## Calculated maximum gap near the Fermi level, change in volume per atom and distance to the site's neighbours, point defects in crystals that contain cadmium

This table holds maximum gap near the Fermi level, change in volume per atom and distance to the site's neighbours of 6 point defects in crystals that contain cadmium. None of it is measured. I calculated everything with SG4 in VASP.

| crystal | crystal structure | defect | max. gap near the Fermi level (eV) | change in volume (%) | mean distance to neighbours (Å) |
|---|---|---|---|---|---|
| CdAg2SnSe2S2 | Fmm2 | Br-doped, cell of 32 atoms | 0.25 | 2.21 | 2.89 |
| CdAg2SnSeS3 | Cm | 16.7% Cl | 0.36 | 3.31 | 2.81 |
| CdAs2 | I4_122 | Zn-doped, cell of 24 atoms | 0.26 | -2.16 | 2.54 |
| BeCdGe2P4 | I-4 | Sn-doped, cell of 40 atoms | 0.94 | 1.15 | 2.51 |
| CdCu2SiS4 | Pmn2_1 | Ag-doped, cell of 32 atoms | 1.28 | -0.62 | 2.49 |
| In2CdO4 | spinel | Ga-doped, cell of 56 atoms | 0.96 | -1.20 | 2.04 |

A larger distance to the site's neighbours tends to go with a smaller maximum gap near the Fermi level, though not in every case. One exception: CdAg2SnSeS3 with 16.7% Cl has a larger distance to the site's neighbours than Zn-doped CdAs2, 2.81 Å against 2.54 Å, but its maximum gap near the Fermi level is larger, 0.36 eV against 0.26 eV. For Zn-doped CdAs2 and Sn-doped BeCdGe2P4 the distance to the site's neighbours is almost equal (2.54 Å, 2.51 Å). Their maximum gaps near the Fermi level differ clearly, 0.26 eV and 0.94 eV. The maximum gap near the Fermi level is largest for Ag-doped CdCu2SiS4, with 1.28 eV, and smallest for Br-doped CdAg2SnSe2S2, with 0.25 eV.